Point defects in crystals that contain hafnium compared by density of states near the Fermi level, defect formation energy and maximum shift of a host atom

Below are 11 point defects in crystals that contain hafnium with their density of states near the Fermi level, defect formation energy and maximum shift of a host atom, each calculated with PBE using Quantum ESPRESSO.

| crystal | crystal structure | defect | DOS within 0.4 eV of the Fermi level (states/eV per atom) | defect formation energy (eV) | max. shift of a host atom (Å) |
|---|---|---|---|---|---|
| ZrHfC2 | R-3m | Hf-on-Zr antisite, cell of 28 atoms | 0.154 | -0.122 | 0.01 |
| HfTa2NbC3 | R3m | Nb-on-Ta antisite (6-fold site), cell of 28 atoms | 0.416 | 0.110 | 0.01 |
| HfTa3C4 | R-3m | Hf-on-Ta antisite (site 1 of 2), cell of 32 atoms | 0.283 | -0.696 | 0.03 |
| ZrHf3N4 | I4/mmm | N vacancy (next to 4 Hf and 2 Zr), cell of 31 atoms | 0.321 | 3.049 | 0.04 |
| Zr2HfCN2 | P3m1 | N vacancy (next to 3 Hf and 3 Zr), cell of 23 atoms | 0.301 | 3.151 | 0.06 |
| Hf5CN4 | R-3m | N vacancy (site 2 of 2), cell of 29 atoms | 0.286 | 3.115 | 0.07 |
| HfTiN | Pmn2_1 | Hf-on-Ti antisite, cell of 24 atoms | 0.486 | 0.203 | 0.08 |
| Hf4TiCN4 | R3m | N vacancy (site 1 of 4), cell of 29 atoms | 0.302 | 2.725 | 0.15 |
| HfIrRu2O8 | Pmmm | O vacancy (next to 3 Ru), cell of 23 atoms | 0.572 | 3.613 | 0.21 |
| SrHfRu2Si2 | P4mm | Ru-on-Hf antisite, cell of 24 atoms | 0.644 | 2.141 | 0.28 |
| Hf | fcc | Hf interstitial, cell of 28 atoms | 1.275 | 4.507 | 1.25 |

The highest density of states near the Fermi level belongs to the Hf interstitial in Hf, the lowest to the Hf-on-Zr antisite in ZrHfC2. The maximum shift of a host atom tends to be larger where the density of states near the Fermi level is higher. One exception: the Nb-on-Ta antisite in HfTa2NbC3 has a higher density of states near the Fermi level than the N vacancy in Hf5CN4 (0.416 states/eV per atom against 0.286 states/eV per atom), while its maximum shift of a host atom is smaller (0.01 Å against 0.07 Å). Averaged over the 6 crystals that contain carbon, the density of states near the Fermi level is 0.290 states/eV per atom. The remaining crystals average 0.660 states/eV per atom.